**Crystals of two elements: calculated minimum direct gap, mean nearest-neighbour distance and formation energy**

The following table reports calculated values of the minimum direct gap, mean nearest-neighbour distance and formation energy for 13 crystals of two elements, obtained at the RPBE level in SIESTA 5.4.2. Unlike the other entries, the mean atomic mass is taken from the formula rather than from the calculations.

| crystal | minimum direct gap (eV) | mean nearest-neighbour distance (Å) | mean atomic mass (u) | formation energy (eV/atom) |
|---|---|---|---|---|
| CO2 (I-42d) | 7.976 | 1.414 | 14.7 | -0.794 |
| MgO (rock salt) | 4.121 | 2.161 | 20.2 | -2.693 |
| GeO2 (P6_222) | 2.516 | 1.789 | 34.9 | -1.247 |
| AlSb (wurtzite) | 1.036 | 2.716 | 74.4 | -0.211 |
| HfO2 (P4_2/mnm) | 3.895 | 2.112 | 70.2 | -3.497 |
| SnO2 (P6_222) | 1.560 | 1.995 | 50.2 | -0.998 |
| Nb2O5 (I4/mmm) | 0.936 | 1.929 | 38.0 | -2.487 |
| Au2O3 (Fdd2) | 0.889 | 2.033 | 88.4 | 0.127 |
| MgO (P6_3/mmc) | 3.157 | 2.068 | 20.2 | -2.641 |
| SiO2 (I-42d) | 6.240 | 1.642 | 20.0 | -2.601 |
| ZrO2 (P4_2/mnm) | 3.452 | 2.128 | 41.1 | -3.410 |
| Al2O3 (R-3c) | 5.711 | 1.881 | 20.4 | -2.819 |
| Ta2O5 (Cmmm) | 2.753 | 1.954 | 63.1 | -2.728 |

Taken together, the entries show the mean atomic mass falling as the minimum direct gap grows in most cases, so that a larger minimum direct gap mostly goes with a lower mean atomic mass. One departure from the trend concerns HfO2 and GeO2. Although the minimum direct gap of HfO2 is larger, at 3.895 eV compared with 2.516 eV, its mean atomic mass is higher, 70.2 u against 34.9 u. A further exception is found in Ta2O5 and Nb2O5: Ta2O5 has the larger minimum direct gap (2.753 eV against 0.936 eV), yet its mean atomic mass of 63.1 u is higher than the 38.0 u of Nb2O5.